I calculated the shear modulus, bulk modulus, longitudinal speed of sound and Poisson's ratio of 11 crystals that contain silicon with PW91 in SIESTA. The results are in the table.

| crystal | shear modulus (GPa) | bulk modulus (GPa) | longitudinal speed of sound (km/s) | Poisson's ratio |
|---|---|---|---|---|
| LuIn2Si (P4/mmm) | 25 | 64 | 3.5 | 0.3272 |
| SiSn (wurtzite) | 36 | 56 | 4.9 | 0.2327 |
| SiSn (P3m1) | 37 | 56 | 5.0 | 0.2281 |
| Ti2Pt2SiGe (P-4m2) | 62 | 168 | 5.2 | 0.3352 |
| MgSiAs2 (I-42d) | 28 | 59 | 5.3 | 0.2926 |
| Si3Ge5 (P-43m) | 53 | 72 | 5.9 | 0.2030 |
| Nb3Si (Pm-3n) | 79 | 183 | 6.2 | 0.3110 |
| RuSi (P2_13) | 103 | 205 | 6.6 | 0.2842 |
| Mo3Si (Pm-3n) | 126 | 250 | 6.9 | 0.2842 |
| MgSiP2 (I-42d) | 33 | 70 | 7.2 | 0.2950 |
| MgSiN2 (I-42d) | 94 | 168 | 9.8 | 0.2637 |

Of the crystals in the table, Mo3Si has the highest shear modulus, 126 GPa, and LuIn2Si the lowest shear modulus, 25 GPa. Crystals with a higher bulk modulus mostly have a higher shear modulus as well, though not without exceptions. Compare LuIn2Si with SiSn (wurtzite): bulk modulus 64 GPa against 56 GPa, shear modulus 25 GPa against 36 GPa. The bulk modulus of LuIn2Si is higher, and still its shear modulus is lower. Down one group, with the rest of the formula fixed, the shear modulus falls at each step: MgSiN2 94 GPa, MgSiP2 33 GPa, MgSiAs2 28 GPa.